# Band gaps in crystals that contain aluminium

Here we compare 10 crystals that contain aluminium. We calculate their band gaps with SCAN, using GPAW. The calculations start from crystal structures that r2SCAN has already relaxed. The column of mean atomic mass needs no calculation. We read it off the formula.

| crystal | structure | band gap (eV) | mean atomic mass (u) |
|---|---|---|---|
| Al3Pt2 | P-3m1 | 0.000 | 94 |
| GaAlN2 | P-4m2 | 3.429 | 31 |
| AlCuSeS | Cc | 1.843 | 50 |
| Al6SbAs3P2 | P3m1 | 0.000 | 48 |
| Nb6AlIn | Pm-3 | 0.000 | 87 |
| Al4NiCuRhRu | Pm | 0.000 | 54 |
| Al4SbAsP2 | P-42m | 0.860 | 46 |
| BaTiAl2O6 | P4/mmm | 0.589 | 34 |
| AlRh | CsCl type | 0.000 | 65 |
| Al5AsP4 | I-4 | 1.877 | 33 |

Crystals with a larger band gap mostly have a lower mean atomic mass. The tendency fails for AlCuSeS against BaTiAl2O6: the band gap of AlCuSeS is larger (1.843 eV versus 0.589 eV), and still its mean atomic mass is higher (50 u versus 34 u).

Whether all of these crystals can be made remains open, since calculations of this kind do not settle it. Some exist only on paper.